Debye temperature, minimum optical phonon frequency and shear modulus: values for crystals that contain magnesium

For each of 8 crystals that contain magnesium, the table records the Debye temperature, minimum optical phonon frequency and shear modulus as calculated with MACE-MPA-0 in MACE 0.3.16.

```
crystal             elastic Debye temperature (K)  min. optical phonon at Γ (cm⁻¹)  shear modulus (GPa)
MgZn5Se6 (P3m1)                            259.87                               29                24.00
Lu3MgO (Pm-3m)                             247.27                               81                37.33
Mg2Zn2CdSe5 (R3m)                          233.06                               28                18.68
MgPb2Se2S (Immm)                           209.56                             -149                23.26
MgZn2CdTe4 (P3m1)                          186.67                               26                15.80
Mg6ZnCdSe8 (C2/m)                          332.20                               50                36.21
Mg3CdTe3Se (Pmm2)                          184.43                               37                12.73
Mg3Si2GeSb6 (P31m)                         133.45                               14                 6.32
```

Of the crystals listed, Mg6ZnCdSe8 has the highest Debye temperature, at 332.20 K, and Mg3Si2GeSb6 the lowest, at 133.45 K. Crystals with a higher Debye temperature tend to have a higher shear modulus as well, although the relation is not strict. Compared with Lu3MgO, MgZn5Se6 has the higher Debye temperature (259.87 K against 247.27 K) and yet the lower shear modulus (24.00 GPa against 37.33 GPa). Where the table gives a phonon frequency with a minus sign, the frequency is imaginary, and the structure cannot be regarded as stable in this form.